The table lists the mean nearest-neighbour distance, maximum zone-centre phonon frequency without LO shift and minimum optical phonon frequency of 9 crystals that contain scandium, as calculated with PET-OMat-S in UPET.

\begin{tabular}{lrrrr}
\hline
crystal & structure & mean nearest-neighbour distance (Å) & max. phonon at Γ, no LO shift (cm⁻¹) & min. optical phonon at Γ (cm⁻¹) \\
\hline
ScAuC2 & P4/nmm & 1.830 & 1457.6 & -223.41 \\
ScCoO3 & R-3c & 1.935 & 709.4 & -198.39 \\
Sc2FeCoO6 & R3 & 1.988 & 622.8 & 195.40 \\
ScTi2BiO6 & P4/mmm & 2.109 & 742.0 & -225.99 \\
Sc3Al3In2N8 & C2/m & 2.117 & 709.4 & -185.09 \\
ScB4As5 & R3m & 2.144 & 679.8 & -89.22 \\
LuYSc8Ga2N12 & C2/m & 2.238 & 680.7 & -150.17 \\
ScInPN & P3m1 & 2.281 & 456.7 & 90.59 \\
YScN2 & C2/m & 2.303 & 593.9 & 107.37 \\
\hline
\end{tabular}

Crystals with a higher minimum optical phonon frequency tend to have a lower maximum zone-centre phonon frequency without LO shift. An exception is found in Sc2FeCoO6 and ScInPN: the minimum optical phonon frequency of Sc2FeCoO6 is higher (195.40 cm⁻¹ against 90.59 cm⁻¹), yet its maximum zone-centre phonon frequency without LO shift is higher (622.8 cm⁻¹ against 456.7 cm⁻¹). Imaginary phonon frequencies are reported as negative values in the table below. Any structure for which such a value is found is not stable in the given form.